# Calculated effective electron masses for crystals that contain oxygen

This table reports the effective electron masses of 9 crystals that contain oxygen, calculated with r2SCAN using VASP. Structural relaxation had been carried out separately with PBE, prior to the calculations reported here. Unlike the other columns, the mean atomic mass comes from the formula alone, not from the calculations.

| crystal | electron mass (mₑ) | mean atomic mass (u) |
|---|---|---|
| BaSrTi2O6 (Pm) | 0.8 | 42 |
| HfWO5 (I4mm) | 0.5 | 63 |
| Na2CO3 (C2/m) | 0.6 | 18 |
| LuGaO3 (C2/m) | 0.4 | 59 |
| LuYAl2O6 (Pm) | 0.4 | 41 |
| BaO (rock salt) | 0.5 | 77 |
| AlInO3 (Cm) | 0.3 | 38 |
| AlGaIn2O6 (R3) | 0.2 | 42 |
| ScBi3Se2O4 (Amm2) | 0.5 | 89 |

No clear relation between the mean atomic mass and the effective electron mass is apparent in this table. With 0.8 mₑ, BaSrTi2O6 shows the largest effective electron mass in the table, while the smallest effective electron mass, 0.2 mₑ, belongs to AlGaIn2O6. The 3 crystals that contain aluminium have a mean effective electron mass of 0.3 mₑ, compared with 0.6 mₑ for the rest.